Calculations with SCAN in VASP 6.6.1 gave the density and mean nearest-neighbour distance of 12 crystals that contain titanium shown in the table. Whether each crystal can be synthesised is not determined by calculations of this kind, and some of them are hypothetical.

| crystal | density (g/cm³) | mean nearest-neighbour distance (Å) |
|---|---|---|
| TiTa (P4/mmm) | 10.9 | 2.75 |
| TiTaNbCo9 (P4mm) | 10.4 | 2.51 |
| HfTi (WC type) | 9.6 | 2.98 |
| HfTi2Mo3N6 (P3m1) | 8.8 | 2.16 |
| TiAlRu (Amm2) | 6.4 | 2.56 |
| LaTiAlSnO6 (F-43m) | 6.3 | 2.06 |
| SrEuTi2O6 (Fm-3m) | 6.0 | 2.11 |
| SrTi2SnO6 (P4/mmm) | 5.5 | 2.11 |
| SrTiO3 (I4/mcm) | 5.1 | 2.10 |
| Ti4SeC (I-4m2) | 4.7 | 2.17 |
| Ca2TiSnO6 (P4/mmm) | 4.7 | 2.10 |
| TiC (P6_3/mmc) | 4.1 | 2.08 |

The data show a general tendency for mean nearest-neighbour distance to increase as density increases. LaTiAlSnO6 and Ti4SeC do not follow this tendency. The density of LaTiAlSnO6 is higher (6.3 g/cm³ vs. 4.7 g/cm³), yet its mean nearest-neighbour distance is smaller than that of Ti4SeC (2.06 Å vs. 2.17 Å). Crystals that contain oxygen (5 entries) have a mean density of 5.5 g/cm³, the others one of 7.8 g/cm³. Density ranges from 4.1 g/cm³ for TiC to 10.9 g/cm³ for TiTa.